Computed values for films with (010) faces: surface energy, density of states near the Fermi level and work function

Calculations with PBEsol in VASP 6.6.1 give the surface energy, density of states near the Fermi level and work function for each of the 13 films with (010) faces in the table.

| crystal | crystal structure | film | surface energy (J/m²) | DOS within 0.2 eV of the Fermi level (states/eV per atom) | work function (eV) |
|---|---|---|---|---|---|
| TiIrO4(010) | Cmmm | 6.4 Å | 0.9 | 0.62 | 5.982 |
| Pd7Se2(010) | P2_1/c | 8.0 Å | 1.2 | 0.68 | 5.000 |
| PtSi(010) | Pnma | 10.8 Å | 1.7 | 0.32 | 4.986 |
| Pd2RhIr(010) | C2/m | 6.8 Å | 2.5 | 1.84 | 4.856 |
| W3Mo(010) | Cmmm | 8.9 Å | 3.4 | 0.70 | 4.843 |
| WMo2(010) | C2/m | 8.9 Å | 3.3 | 0.87 | 4.816 |
| NiPdGe2(010) | Pmn2_1 | 11.2 Å | 1.7 | 0.44 | 4.636 |
| TiNbO4(010) | Pnc2 | 7.0 Å | 1.3 | 0.43 | 4.618 |
| NbPt2(010) | Immm | 5.9 Å | 3.1 | 1.12 | 4.589 |
| Al5Cu3Ag2(010) | C2/m | 4.1 Å | 1.2 | 0.47 | 4.513 |
| NbMn(010) | Cmmm | 8.9 Å | 2.2 | 1.09 | 4.471 |
| Al2Cu(010) | Cmcm | 17.5 Å | 1.3 | 0.35 | 4.453 |
| TiSi(010) | Pnma | 9.1 Å | 2.2 | 0.59 | 3.981 |

- The work function ranges from 3.981 eV for TiSi(010) to 5.982 eV for TiIrO4(010).
- Sorting the crystals by work function leaves the surface energy without any clear order, so the two appear unrelated in this set.
- The work function of Al5Cu3Ag2(010) (4.513 eV) is close to that of NbMn(010) (4.471 eV). Their surface energy, however, differs clearly, at 1.2 J/m² against 2.2 J/m².